### Summary of effective hole mass, minimum direct gap and effective electron mass for crystals that contain zinc

For 7 crystals that contain zinc we calculated the effective hole mass, minimum direct gap and effective electron mass with r2SCAN in VASP. The values are set out in the following table. All structures were first relaxed at the LDA level.

\begin{tabular}{lrrrr}
\hline
crystal & structure & hole mass (mₑ) & minimum direct gap (eV) & electron mass (mₑ) \\
\hline
MgZnGe2O6 & R3 & 2.086 & 4.03 & 0.3 \\
MgZnSi2O6 & R3 & 2.063 & 5.83 & 0.4 \\
MgZnSn2O6 & R3 & 1.978 & 2.98 & 0.3 \\
Mg6ZnCdS8 & Cmmm & 0.480 & 1.53 & 0.3 \\
Mg3ZnSe4 & P4/mmm & 0.460 & 1.38 & 0.3 \\
Mg6ZnCdSe8 & Cmmm & 0.438 & 0.84 & 0.3 \\
MgZnSe2 & R3m & 0.383 & 2.41 & 0.2 \\
\hline
\end{tabular}

Of the crystals listed, MgZnSi2O6 has the largest minimum direct gap (5.83 eV) and Mg6ZnCdSe8 the smallest (0.84 eV). Crystals whose minimum direct gap is larger mostly show a larger effective hole mass as well. MgZnSe2 and Mg3ZnSe4 are an exception: the minimum direct gap of MgZnSe2 is larger (2.41 eV against 1.38 eV), but its effective hole mass of 0.383 mₑ is smaller than that of Mg3ZnSe4 (0.460 mₑ). Going down the group, with only one element changing, the minimum direct gap falls at each step: MgZnSi2O6 5.83 eV, MgZnGe2O6 4.03 eV, MgZnSn2O6 2.98 eV.